Computed formation energy and minimum optical phonon frequency for crystals that contain lithium

We calculated the formation energy and minimum optical phonon frequency of 13 crystals that contain lithium using PBEsol as implemented in Quantum ESPRESSO. The table below collects the values.

| crystal | formation energy (eV/atom) | min. optical phonon at Γ (cm⁻¹) |
|---|---|---|
| LiAsO3 (R-3) | −1.6203 | 196.29 |
| LiCuO2 (C2/m) | −1.1612 | 155.50 |
| Li3ClO (Pm-3m) | −1.8722 | 151.13 |
| Li2ZnGeO4 (C2/m) | −1.8513 | 148.00 |
| Li2CuPb (F-43m) | −0.2178 | 124.92 |
| Li4VInO6 (Cm) | −2.1022 | 123.13 |
| NaLiO4 (P2/m) | −0.8311 | 95.99 |
| Li4PCl (R-3m) | −0.9779 | 50.58 |
| LiGaTe2 (I-42d) | −0.5744 | 41.56 |
| LiNbF6 (R-3) | −3.2102 | 12.80 |
| LiAgSb2 (P4/nmm) | −0.1601 | −46.44 |
| LiBiO3 (R-3c) | −1.2088 | −171.05 |
| Li3PO4 (I4/mmm) | −2.0210 | −521.96 |

Among these crystals, LiAgSb2 had the highest formation energy, at −0.1601 eV/atom, and LiNbF6 the lowest, at −3.2102 eV/atom. The formation energies did not follow the minimum optical phonon frequencies in any evident way. The phonon table followed the usual practice of writing imaginary frequencies as negative numbers. Wherever one appeared, it indicated that the structure was not stable in this form.